# Crystals of space group Fm-3m: minimum direct gaps

The minimum direct gaps in the following table were computed in VASP with HSE06, for 18 crystals of space group Fm-3m. Before these calculations, the structures had been relaxed with PBEsol. The mean atomic mass needs no calculation of this kind, since it follows from the formula of each crystal.

```
crystal    mean atomic mass (u)  minimum direct gap (eV)
Cs3Bi                       152                      1.4
Cs2TeBr6                     97                      2.9
Na6CdI8                      84                      3.7
K2ScTlBr6                    81                      3.8
Ba2LaTaO6                    69                      5.0
ScPb2SbO6                    68                      3.9
Ba2YTaO6                     64                      5.0
Ba2ScTaO6                    60                      4.7
Ba2TaAlO6                    58                      5.2
Ba2LaPO6                     54                      5.8
Cs2NaYF6                     49                      9.4
K3As                         48                      1.4
K2TaSbO6                     48                      4.3
Ca2AgIO6                     41                      0.4
Ca2ZrSnO6                    39                      5.4
NaLaTi2O6                    35                      3.3
K2NaRhF6                     32                      4.5
Mg2ZrTiO6                    28                      2.5
```

The mean atomic mass does not follow the minimum direct gap in any obvious pattern here. Of all the crystals here, Cs2NaYF6 has the largest minimum direct gap (9.4 eV), while Ca2AgIO6 has the smallest (0.4 eV).